Here are 8 crystals with the Heusler structure, each with its bulk modulus, transverse speed of sound, elastic constant C11 and lattice parameter a. The numbers come from calculations with PET-OMat-S, run in UPET 0.3.1.

```
crystal  bulk modulus (GPa)  transverse speed of sound (km/s)  C11 (GPa)  a (Å)
LiAl2Rh              118.32                              3.21     143.92  6.030
TiCo2Hg              154.85                              1.94     187.03  6.074
TiAl2Ag               98.04                              2.37     119.53  6.400
LiIn2Rh               85.89                              1.96     101.51  6.526
Ac2ZnGe               44.30                              1.60      67.90  7.790
Ac2ZnHg               40.65                              1.26      51.47  7.977
Ac2ZnSn               41.69                              1.41      55.02  8.028
Ac2ZnPb               36.49                              1.17      46.56  8.120
```

TiCo2Hg has the highest bulk modulus in the table. The lowest belongs to Ac2ZnPb. Sorting the crystals by bulk modulus puts them in exactly the same order as sorting them by elastic constant C11. There is no exception. The series Ac2ZnGe 44.30 GPa, Ac2ZnSn 41.69 GPa, Ac2ZnPb 36.49 GPa swaps one element for the next one down its group. Each swap lowers the bulk modulus.